# Lattice parameter a, electron mean free path at 300 K and Drude plasma energy for a set of crystals of space group R-3m that contain carbon

Data: lattice parameter a, electron mean free path at 300 K and Drude plasma energy of 9 crystals of space group R-3m that contain carbon, each value calculated in the unnamed code with PBEsol.

| crystal | a (Å) | electron mean free path at 300 K (nm) | Drude plasma energy (eV) |
|---|---|---|---|
| Hf3C2 | 3.26 | 10.43 | 3.4 |
| ZrNbC2 | 3.21 | 5.98 | 5.6 |
| HfTaC2 | 3.19 | 7.16 | 6.3 |
| ZrTiC2 | 3.18 | 19.32 | 3.4 |
| TaNbC2 | 3.14 | 4.45 | 7.2 |
| Nb2GaC | 3.12 | 5.48 | 4.9 |
| Nb2AlC | 3.10 | 5.19 | 4.5 |
| Ti2GaC | 3.04 | 10.99 | 3.9 |
| V2GaC | 2.90 | 6.48 | 4.1 |

Crystals with a longer electron mean free path at 300 K mostly have a lower Drude plasma energy. HfTaC2 and Nb2AlC run against this tendency. HfTaC2 has the longer electron mean free path at 300 K, 7.16 nm against 5.19 nm, but its Drude plasma energy, 6.3 eV, is higher than the 4.5 eV of Nb2AlC. The electron mean free path at 300 K ranges from 4.45 nm for TaNbC2 to 19.32 nm for ZrTiC2. Mean electron mean free path at 300 K: 5.28 nm for the 4 crystals that contain niobium, 10.88 nm for the rest.